Using UPET at the PET-OMAD-S level, the elastic constant C11, elastic constant C12, volume per atom and elastic constant C13 were obtained for 15 crystals that contain zinc. They are listed below.

```
crystal,structure,C11 (GPa),C12 (GPa),volume per atom (Å³),C13 (GPa)
CaZnC2O6,R-3,188.4,86.4,10.65,66
Zn4GaHgOs2,R-3m,227.7,140.4,14.38,106
NaYZnN2,I4mm,147.2,42.9,14.88,44
ZnAl4Pd,I422,142.8,82.7,15.80,74
Mg2ZnCuS4,P4mm,151.3,56.4,16.14,57
LiZn2Al2,P4/nmm,47.1,69.4,17.34,39
ZrZnAgC2,I-4m2,142.1,106.1,18.31,70
ZrZnCu2S4,I-42m,102.2,78.3,19.28,73
Zn4TeSe2S,P3m1,97.4,45.2,22.92,35
SrZn2Sb2,P-3m1,87.3,27.5,26.33,30
ZnHgAsBr,R3m,66.9,35.9,26.82,20
ZnPbSeS,P3m1,58.3,28.3,27.63,28
KZnSb,P6_3/mmc,88.3,25.7,30.43,7
ZnCd3Te4,P3m1,61.5,33.5,32.67,27
K4ZnSbAs,R3m,23.6,8.9,38.46,7
```

Splitting the table, the 3 crystals that contain antimony average 15 GPa in elastic constant C13, while the others average 53 GPa. On the whole, the elastic constant C12 is higher where the elastic constant C13 is higher. The tendency does not hold for SrZn2Sb2 and ZnHgAsBr. Although SrZn2Sb2 has the higher elastic constant C13 of the two (30 GPa, 20 GPa), its elastic constant C12 of 27.5 GPa is lower than the 35.9 GPa of ZnHgAsBr.